This table reports calculated maximum gap near the Fermi level and maximum atomic spin moment for 8 point defects in crystals that contain aluminium. The calculations used r2SCAN in the unnamed plane-wave code. The calculations used structures previously relaxed with PBEsol.

| crystal | crystal structure | defect | max. gap near the Fermi level (eV) | max. spin moment of an atom (μB) |
|---|---|---|---|---|
| AlPO4 | I-4 | Al-on-P antisite, −1% biaxial strain in the (001) plane, cell of 30 atoms | 5.4 | 0.394 |
| AlN | wurtzite | Al vacancy, +2.4% biaxial strain in the (0001) plane, cell of 47 atoms | 2.9 | 0.483 |
| ScAl2N3 | P6_3mc | Fe-doped, cell of 36 atoms | 1.6 | 3.448 |
| AlGa2SbP2 | Imm2 | Pb-doped, −2.25% biaxial strain in the (001) plane, cell of 30 atoms | 0.4 | 0.079 |
| Al2Cd3SnO8 | Cm | Al vacancy (site 2 of 2), cell of 27 atoms | 0.9 | 0.542 |
| NbAlO4 | Pnc2 | Nb-on-Al antisite, cell of 48 atoms | 3.1 | 0.446 |
| AlGaO3 | Cm | Ti-doped, cell of 30 atoms | 3.6 | 0.616 |
| AlGa3O6 | Cm | Al vacancy, cell of 39 atoms | 2.7 | 0.590 |

Sorting the crystals by maximum gap near the Fermi level does not produce any clear ordering in maximum atomic spin moment. Among the entries, the largest maximum gap near the Fermi level belongs to the Al-on-P antisite in AlPO4, at 5.4 eV, and the smallest to Pb-doped AlGa2SbP2, at 0.4 eV.